Computed maximum gap near the Fermi level and change in volume per atom of calcium-doped crystals

Using VASP with PBEsol, we computed the maximum gap near the Fermi level and change in volume per atom of 10 calcium-doped crystals. The results are listed in the table.

| crystal | crystal structure | defect | max. gap near the Fermi level (eV) | change in volume (%) |
|---|---|---|---|---|
| YSb | zinc blende | Ca-doped, cell of 32 atoms | 1.342 | 0.6 |
| K2NiO2 | I4/mmm | Ca-doped, −1% biaxial strain in the (001) plane, cell of 25 atoms | 0.541 | -1.9 |
| SrO | rock salt | Ca-doped, cell of 32 atoms | 3.160 | -1.2 |
| LuYO3 | P3m1 | Ca-doped, cell of 30 atoms | 4.403 | 1.2 |
| Y3Sc2InN6 | P2/m | Ca-doped, cell of 24 atoms | 0.651 | 2.0 |
| NaInF4 | R-3m | Ca-doped, cell of 24 atoms | 4.351 | 0.9 |
| Sr2ZrHfO6 | I4/m | Ca-doped, cell of 30 atoms | 3.903 | -0.9 |
| Ba3SrNb2O9 | P-3m1 | Ca-doped, cell of 30 atoms | 2.889 | -1.1 |
| Na2PdC2 | P-3m1 | Ca-doped, −1.2% biaxial strain in the (0001) plane, cell of 30 atoms | 0.723 | -0.1 |
| K2TaNbO6 | Fm-3m | Ca-doped, cell of 40 atoms | 1.927 | -0.2 |

At the top end, the change in volume per atom of Ca-doped Y3Sc2InN6 was 2.0 %. At the bottom end was Ca-doped K2NiO2, with a change in volume per atom of -1.9 %. Within this set of crystals, change in volume per atom and maximum gap near the Fermi level showed no clear connection.